The table below lists the maximum atomic spin moment and density of states near the Fermi level of 9 crystals of space group P2/m, all calculated with PBEsol in FLEUR. Before these calculations, the structures had been relaxed with a different method, PBE.

| crystal | max. spin moment of an atom (μB) | DOS within 0.2 eV of the Fermi level (states/eV per atom) |
|---|---|---|
| Fe2NiPt3 | 3.0 | 0.969 |
| Fe3Pt | 2.8 | 0.751 |
| FeMo3N4 | 2.6 | 0.598 |
| MnFe3 | 2.2 | 1.073 |
| MnMo3N4 | 1.5 | 0.577 |
| Hf2TiVN4 | 0.8 | 0.420 |
| AlCo | 0.7 | 0.690 |
| MnCoB8 | 0.6 | 0.394 |
| CrMo3N4 | 0.0 | 0.548 |

Of all the entries, CrMo3N4 has the smallest maximum atomic spin moment (0.0 μB), while Fe2NiPt3 has the largest (3.0 μB). There is a general tendency for the density of states near the Fermi level to be higher when the maximum atomic spin moment is larger, but it is a tendency, not a strict rule.

Fe3Pt and MnFe3 go against the trend. The maximum atomic spin moment is larger for Fe3Pt (2.8 μB versus 2.2 μB), but the density of states near the Fermi level of Fe3Pt (0.751 states/eV per atom) is lower than that of MnFe3 (1.073 states/eV per atom). Averaged over the 4 crystals that contain iron, the maximum atomic spin moment comes to 2.6 μB, compared with 0.7 μB for the remaining ones.